## Calculated maximum zone-centre phonon frequency without LO shift, band gap and mean nearest-neighbour distance for crystals that contain gallium

For 9 crystals that contain gallium, the maximum zone-centre phonon frequency without LO shift, band gap and mean nearest-neighbour distance were computed at the LDA level with CP2K. The values are given in the table.

| crystal | structure | max. phonon at Γ, no LO shift (cm⁻¹) | band gap (eV) | mean nearest-neighbour distance (Å) |
|---|---|---|---|---|
| YAl2GaN4 | P3m1 | 803.4 | 1.990 | 1.932 |
| GaP | R-3m | 466.1 | 0.675 | 2.273 |
| Al2GaAs3 | P3m1 | 377.8 | 1.135 | 2.436 |
| Al3GaBiAs3 | R3m | 370.1 | 0.000 | 2.468 |
| Ga2SbAs3 | P3m1 | 277.1 | 0.000 | 2.482 |
| Ga3In2As5 | I-4m2 | 268.3 | 0.000 | 2.483 |
| LaGa2 | P6/mmm | 251.2 | 0.000 | 2.722 |
| Ga2Ge2Se5 | P-3m1 | 234.7 | 0.000 | 2.602 |
| Ga3Te4 | Fd-3m | 185.3 | 0.000 | 2.697 |

The largest mean nearest-neighbour distance in the table was found for LaGa2, at 2.722 Å, and the smallest for YAl2GaN4, at 1.932 Å. Across the table, the maximum zone-centre phonon frequency without LO shift mostly decreased where the mean nearest-neighbour distance increased. Against this tendency, the mean nearest-neighbour distance of LaGa2 (2.722 Å) exceeded that of Ga2Ge2Se5 (2.602 Å), while the maximum zone-centre phonon frequency without LO shift of LaGa2, at 251.2 cm⁻¹, was higher than that of Ga2Ge2Se5, at 234.7 cm⁻¹.